**Crystals of space group P2/m and their calculated Poisson's ratio and density**

The table below lists the Poisson's ratio and density of 17 crystals of space group P2/m, all of which were calculated with SevenNet-l3i5 in SevenNet 0.13.0.

| crystal | Poisson's ratio | density (g/cm³) |
|---|---|---|
| FeCo2Ni | 0.311 | 8.63 |
| Sc2AlInN4 | 0.305 | 5.30 |
| FeCo2Pt | 0.341 | 12.13 |
| Mn3Co2Pt5 | 0.313 | 14.86 |
| Fe2NiIr | 0.372 | 12.52 |
| TiMo3 | 0.416 | 8.82 |
| CoNiRu2 | 0.360 | 10.50 |
| Sr4ZrHfO8 | 0.285 | 5.80 |
| LiScTaS4 | 0.276 | 4.41 |
| CsLuSeS | 0.254 | 5.78 |
| Mg4GaCuO6 | 0.273 | 4.56 |
| LuScF6 | 0.310 | 5.27 |
| FeRuS4 | 0.308 | 5.45 |
| Rb2Cd8As3P3 | 0.295 | 5.24 |
| Sc2AlGa3N6 | 0.307 | 5.54 |
| YAl2GaN4 | 0.296 | 5.41 |
| FeCo2Pd | 0.338 | 9.26 |

As a rule, though not without exceptions, the crystals with a higher Poisson's ratio are also those with a higher density. An exception to the trend appears when LuScF6 is compared with Sr4ZrHfO8. The Poisson's ratio of LuScF6, 0.310, is higher than that of Sr4ZrHfO8, 0.285, and still its density is lower, 5.27 g/cm³ against 5.80 g/cm³. The same kind of deviation also occurs for TiMo3 relative to Mn3Co2Pt5, where a higher Poisson's ratio (0.416 versus 0.313) is accompanied by a density that is lower (8.82 g/cm³ versus 14.86 g/cm³).